For 8 crystals of space group Imm2, shear modulus, density of states near the Fermi level and bulk modulus were calculated with PBE, using CP2K 2026.2.

| crystal | shear modulus (GPa) | DOS within 0.2 eV of the Fermi level (states/eV per atom) | bulk modulus (GPa) |
|---|---|---|---|
| GeSn3Pb2 | 17 | 0.2 | 32.32 |
| Ge3Sn3Pb4 | 16 | 0.2 | 33.31 |
| Ga2InSbP2 | 34 | 0.0 | 56.30 |
| Si3GeSn2 | 42 | 0.1 | 59.32 |
| SiC | 136 | 0.2 | 181.95 |
| Ta2AsP | 108 | 0.1 | 189.54 |
| TaNbP2 | 117 | 0.2 | 196.01 |
| TaNbN2 | 246 | 0.1 | 325.95 |

A higher bulk modulus is mostly found in crystals whose shear modulus is higher. An exception: GeSn3Pb2 has a higher shear modulus than Ge3Sn3Pb4 (17 GPa against 16 GPa), while its bulk modulus is lower (32.32 GPa against 33.31 GPa). TaNbN2 has the highest bulk modulus in the table, 325.95 GPa, and GeSn3Pb2 the lowest, 32.32 GPa. Split by whether they contain tantalum, the crystals give mean bulk modulus values of 237.17 GPa (3 crystals) and 72.64 GPa (the rest).